**Cobalt-doped crystals compared by distance to the site's neighbours, substitution energy and change in volume per atom**

This table holds distance to the site's neighbours, substitution energy and change in volume per atom for 8 cobalt-doped crystals. The values come from MACE-MPA-0 calculations run in MACE.

```
crystal	crystal structure	defect	mean distance to neighbours (Å)	substitution energy (eV)	change in volume (%)
PdSe2	Pa-3	Co-doped, cell of 24 atoms	2.420	0.2	-2.959
Pd2Pt	P-3m1	Co-doped, cell of 27 atoms	2.755	0.0	-0.993
AlAgS2	I-42d	Co-doped, cell of 32 atoms	2.376	0.8	-2.005
MnPt8	I4/mmm	Co-doped, cell of 27 atoms	2.764	0.1	-0.805
FeNiPt2	P4/mmm	Co-doped, cell of 32 atoms	2.689	0.5	-0.216
Ca2Si	Pnma	Co-doped, cell of 24 atoms	2.528	1.6	-3.390
Na2Pt	Cmcm	Co-doped, +1.5% biaxial strain in the (10-10) plane, cell of 24 atoms	3.201	2.2	0.617
Ru	fcc	Co-doped, cell of 27 atoms	2.695	0.4	-0.752
```

The largest change in volume per atom in the table belongs to Co-doped Na2Pt, at 0.617 %. At the other end is Co-doped Ca2Si, with -3.390 %. In most pairs, the crystal with the larger change in volume per atom also has the larger distance to the site's neighbours. The tendency does not hold for Co-doped AlAgS2 and Co-doped Ca2Si. The change in volume per atom of Co-doped AlAgS2 is larger, at -2.005 % against -3.390 %, but its distance to the site's neighbours is smaller: 2.376 Å against 2.528 Å. Averaged over the 4 crystals that contain platinum, the change in volume per atom is -0.349 %, against -2.276 % for the rest.

Here the defects carry no charge, and their energies refer to exchange of atoms with the pure elements.